Crystals of space group Fm-3m: elastic constant C11, minimum direct gap, Poisson's ratio and elastic constant C44

We ran PBEsol in VASP on 9 crystals of space group Fm-3m. What came out is the elastic constant C11, minimum direct gap, Poisson's ratio and elastic constant C44 you see in the table. Keep this in mind: some of these crystals exist only on paper. Calculations of this kind do not show which ones can be made.

| crystal | C11 (GPa) | minimum direct gap (eV) | Poisson's ratio | C44 (GPa) |
|---|---|---|---|---|
| Cs2CdPbBr6 | 50 | 2.5 | 0.33 | 6 |
| Cs2NiF6 | 29 | 1.8 | 0.33 | 8 |
| Cs2InAgF6 | 68 | 1.9 | 0.37 | 13 |
| Ba2MgSO6 | 194 | 1.5 | 0.27 | 114 |
| Rb2NbBiO6 | 316 | 0.2 | 0.21 | 85 |
| Cs2GeCl6 | 18 | 2.2 | 0.27 | 8 |
| K2GaAgF6 | 92 | 2.0 | 0.40 | 7 |
| Tl2PtCl6 | 30 | 1.5 | 0.30 | 11 |
| Sr2GaSbO6 | 278 | 1.0 | 0.25 | 106 |

Which crystal has the largest minimum direct gap? That's Cs2CdPbBr6, at 2.5 eV. The smallest belongs to Rb2NbBiO6, at 0.2 eV. Put the minimum direct gap next to the elastic constant C44. Mostly, when one goes up, the other goes down. The trend isn't perfect. Compare Ba2MgSO6 with Rb2NbBiO6. Minimum direct gap: 1.5 eV and 0.2 eV. Elastic constant C44: 114 GPa and 85 GPa. So Ba2MgSO6 has the larger minimum direct gap, but its elastic constant C44 is higher. Now group them. Crystals that contain oxygen: 3 of them, mean minimum direct gap 0.9 eV. All the others: mean minimum direct gap 2.0 eV.